The table lists the calculated density of states near the Fermi level and volume per atom of 14 crystals that contain phosphorus, obtained with PBEsol in VASP. The mean atomic mass follows directly from the composition and is not a result of the calculations.

| crystal | structure | mean atomic mass (u) | DOS within 0.2 eV of the Fermi level (states/eV per atom) | volume per atom (Å³) |
|---|---|---|---|---|
| SnP | P-3m1 | 75 | 0.22 | 24.8 |
| Fe3NiP4 | Pm | 44 | 0.38 | 11.2 |
| CuSnP2 | I-42d | 61 | 0.49 | 20.7 |
| Si2GeSnP4 | I-4 | 46 | 0.35 | 19.4 |
| ZrCoP2 | P4/nmm | 53 | 0.62 | 13.9 |
| Ti3Mn3InP | Amm2 | 57 | 0.72 | 13.5 |
| InFePN | Pmm2 | 54 | 0.50 | 15.1 |
| BaCo2AsP | I4mm | 72 | 0.87 | 18.1 |
| Ga2SbP | P4/mmm | 73 | 0.53 | 20.1 |
| MnCrP8 | C2 | 35 | 0.30 | 14.5 |
| AlInBiP | R3m | 95 | 0.23 | 28.4 |
| ZrP | P6_3/mmc | 61 | 0.28 | 18.1 |
| KSn2PCl6 | P4/mmm | 52 | 1.37 | 29.8 |
| Al4AsPN2 | I-42m | 30 | 0.19 | 15.2 |

KSn2PCl6 has the highest density of states near the Fermi level in the table, at 1.37 states/eV per atom, and Al4AsPN2 the lowest, at 0.19 states/eV per atom. No consistent connection between volume per atom and density of states near the Fermi level appears in the table.